Calculated values of the formation energy, volume per atom and density are reported for 9 crystals that contain gallium. VASP 6.6.1 was used throughout, with PBE as the method. Unlike the other columns, the mean atomic mass is determined by the composition alone and was not calculated. With PBE, the calculated volumes typically exceed the measured ones by a small amount, which leads to slightly underestimated densities.

| crystal | structure | mean atomic mass (u) | formation energy (eV/atom) | volume per atom (Å³) | density (g/cm³) |
|---|---|---|---|---|---|
| Sc3GaN4 | Cmmm | 33 | −1.392 | 11.161 | 4.847 |
| Y2AlGaN4 | Pm | 41 | −1.085 | 14.815 | 4.631 |
| Al3GaB2N6 | P3m1 | 21 | −0.867 | 9.327 | 3.803 |
| GaCuTe2 | I-42d | 97 | −0.285 | 28.294 | 5.700 |
| Al3Ga3Sb3AsP2 | P31m | 66 | −0.273 | 25.590 | 4.284 |
| LiGa2Ag | Heusler | 64 | −0.172 | 16.785 | 6.288 |
| Ga4In2Sb4AsP | Pm | 92 | −0.171 | 29.248 | 5.211 |
| GaIn2Sb3 | Imm2 | 111 | −0.128 | 34.247 | 5.371 |
| Y2GaBBi4 | P3m1 | 137 | 0.200 | 34.732 | 6.540 |

The smallest volume per atom is obtained for Al3GaB2N6, with 9.327 Å³, and the largest for Y2GaBBi4, with 34.732 Å³. A tendency for the volume per atom to be larger in crystals whose mean atomic mass is higher can be seen in the table. A deviation is observed for GaCuTe2 compared with Ga4In2Sb4AsP. Its mean atomic mass is higher (97 u against 92 u), but its volume per atom (28.294 Å³) is smaller than that of Ga4In2Sb4AsP (29.248 Å³). When the crystals are grouped, the 3 that contain nitrogen show a mean volume per atom of 11.768 Å³, while the remainder show 28.149 Å³.